Calculated Poisson's ratio and volume per atom, crystals that contain platinum

The table lists Poisson's ratio and volume per atom for 11 crystals that contain platinum. We compute all values with PBEsol in VASP.

\begin{tabular}{lrrr}
\hline
crystal & structure & Poisson's ratio & volume per atom (Å³) \\
\hline
CdPt & WC type & 0.3600 & 16.8 \\
FeCoPt & Imm2 & 0.3362 & 12.4 \\
CaPt2 & cubic Laves & 0.3068 & 18.3 \\
Pt4SeS3 & Pm-3m & 0.4044 & 16.0 \\
PtSn & NiAs type & 0.3538 & 20.0 \\
Y3ScPt4Sb4 & P-43m & 0.2930 & 22.6 \\
Ti4Pt4Sn3Pb & P-43m & 0.3294 & 19.7 \\
TiPtSi2 & Pmmm & 0.4091 & 13.9 \\
Ti4Ni3PtGe4 & P-43m & 0.2843 & 15.3 \\
PdPtSn2 & P-3m1 & 0.3649 & 19.9 \\
SrGa2Pt3 & P6/mmm & 0.2932 & 18.1 \\
\hline
\end{tabular}

We find no clear link between the Poisson's ratio and the volume per atom for these crystals. Calculations of this kind leave open whether every crystal here can be made. Some of them exist only on paper.